## Distance to the site's neighbours and change in volume per atom of aluminium-doped crystals that contain antimony

Using PBEsol in the unnamed code, we calculated the distance to the site's neighbours and change in volume per atom of 6 aluminium-doped crystals that contain antimony, and the results are listed below.

| crystal | crystal structure | defect | mean distance to neighbours (Å) | change in volume (%) |
|---|---|---|---|---|
| Ga6Sb5As | Cm | Al-doped, cell of 36 atoms | 2.662 | 0.1 |
| Ga4SnSb2Te | I-42m | Al-doped, cell of 32 atoms | 2.669 | 0.0 |
| ZnGeSb2 | I-42d | Al-doped, cell of 32 atoms | 2.681 | 1.2 |
| Pt2Bi3Sb | R-3 | Al-doped, cell of 24 atoms | 2.683 | -0.9 |
| GaInSb2 | Cm | Al-doped, cell of 32 atoms | 2.910 | 0.0 |
| Sb | R-3m | Al-doped, cell of 32 atoms | 2.970 | -1.2 |

Crystals with a larger change in volume per atom tend to have a smaller distance to the site's neighbours, though there are exceptions. Exceptions exist. For Al-doped ZnGeSb2, the change in volume per atom is 1.2 % and the distance to the site's neighbours 2.681 Å, for Al-doped Ga6Sb5As they are 0.1 % and 2.662 Å, so the change in volume per atom of Al-doped ZnGeSb2 is larger while its distance to the site's neighbours is larger. For change in volume per atom, the extremes are Al-doped ZnGeSb2 (1.2 %), with the largest value, and Al-doped Sb (-1.2 %), with the smallest value.